Crystals of space group P-6 that contain phosphorus: lattice parameter a and degree of spin polarisation near the Fermi level

The table lists lattice parameter a and degree of spin polarisation near the Fermi level for 6 crystals of space group P-6 that contain phosphorus, calculated with PBE in the unnamed code.

```
crystal     a (Å)  degree of spin polarisation (%)
Mn3Ni3AsP2   5.96                            42.55
Mn3Ni3GeP2   5.98                            63.37
Mn3Ni3SbP2   6.12                            37.54
Mn3Ni3BiP2   6.20                            10.46
Mn3Cu3SbP2   6.34                            16.51
Mn3Pt3SbP2   6.58                             6.18
```

Of all entries, Mn3Pt3SbP2 reaches the largest lattice parameter a (6.58 Å), while Mn3Ni3AsP2 has the smallest (5.96 Å). A larger lattice parameter a tends to go with a lower degree of spin polarisation near the Fermi level in this set. Counterexample: Mn3Ni3GeP2, lattice parameter a 5.98 Å, degree of spin polarisation near the Fermi level 63.37 %, against Mn3Ni3AsP2, lattice parameter a 5.96 Å, degree of spin polarisation near the Fermi level 42.55 %. The lattice parameter a is larger for Mn3Ni3GeP2, the degree of spin polarisation near the Fermi level higher. Mean lattice parameter a: 6.35 Å for the 3 entries that contain antimony, 6.05 Å for the rest.